We report the density and density of states near the Fermi level of 7 crystals that contain tin. Each value was calculated with PBE+D3, as implemented in CP2K.

| crystal | structure | density (g/cm³) | DOS within 0.2 eV of the Fermi level (states/eV per atom) |
|---|---|---|---|
| CuAuSn2 | Pnnm | 9.821 | 0.3 |
| GaGeSn2 | Cm | 6.681 | 0.5 |
| GeSn2C | R3m | 6.516 | 0.3 |
| MgSnSb2 | Ima2 | 5.823 | 0.5 |
| Ge5Sn3 | P3m1 | 5.284 | 0.1 |
| SiSnC2 | R3m | 5.105 | 0.1 |
| Ca4SnAs | I4mm | 3.324 | 0.9 |

Of the crystals in the table, CuAuSn2 has the highest density (9.821 g/cm³) and Ca4SnAs the lowest density (3.324 g/cm³). Across these crystals, the density of states near the Fermi level does not follow the density in any clear way.